### Crystals of space group P4_2/mmc and their calculated density of states near the Fermi level and Fermi velocity

This table reports calculated density of states near the Fermi level and Fermi velocity for 6 crystals of space group P4_2/mmc. The calculations used LDA in CP2K. Structural relaxation preceded the calculations and was carried out with PBE. Unlike the other quantities, the mean atomic mass is obtained from the formula rather than from the calculations.

\begin{tabular}{lrrr}
\hline
crystal & DOS within 0.2 eV of the Fermi level (states/eV per atom) & mean Fermi velocity (×10⁵ m/s) & mean atomic mass (u) \\
\hline
SnH & 0.3 & 11.1 & 59.86 \\
GeH & 0.3 & 11.1 & 36.82 \\
MoH & 0.5 & 5.0 & 48.48 \\
ZrH & 0.5 & 3.5 & 46.12 \\
TiH & 0.6 & 2.4 & 24.44 \\
FeO & 1.0 & 1.8 & 35.92 \\
\hline
\end{tabular}

Crystals with a higher Fermi velocity tend to have a lower density of states near the Fermi level.